## The mean nearest-neighbour distance and band gap of films that contain magnesium

The following table lists 9 films that contain magnesium together with their mean nearest-neighbour distance and band gap, values that were obtained from PBEsol calculations carried out in VASP 6.6.1.

| crystal | crystal structure | film | mean nearest-neighbour distance (Å) | band gap (eV) |
|---|---|---|---|---|
| MgAl(10-10) | R-3m | 3.5 Å | 2.81 | 0.00 |
| MgIn2Sb(010) | Cm | 4.1 Å | 2.90 | 0.00 |
| LiMg(110) | CsCl type | 4.8 Å | 3.03 | 0.00 |
| MgCdSnO4(010) | – | 10 Å, Mg at the surface | 2.05 | 1.35 |
| MgZn3Se2S2(11-20) | P3m1 | 7.8 Å | 2.34 | 2.41 |
| MgZn2Te3(11-20) | P3m1 | 4.4 Å | 2.59 | 2.53 |
| MgTe(10-10) | wurtzite | 4.0 Å | 2.72 | 2.87 |
| MgCdS2(11-20) | P3m1 | 4.1 Å | 2.39 | 2.92 |
| MgScGaO4(11-20) | R3m | 6.6 Å | 1.92 | 3.24 |

Of all the crystals listed, LiMg(110) shows the largest mean nearest-neighbour distance (3.03 Å), while the smallest mean nearest-neighbour distance belongs to MgScGaO4(11-20) (1.92 Å). In most cases, a crystal whose band gap is larger than that of another has the smaller mean nearest-neighbour distance of the two, though some pairs depart from this pattern. The comparison between MgTe(10-10) and MgCdSnO4(010) does not fit this picture. The band gap of MgTe(10-10) is 2.87 eV, larger than the 1.35 eV of MgCdSnO4(010), but the mean nearest-neighbour distance of MgTe(10-10) is larger, at 2.72 Å compared with 2.05 Å.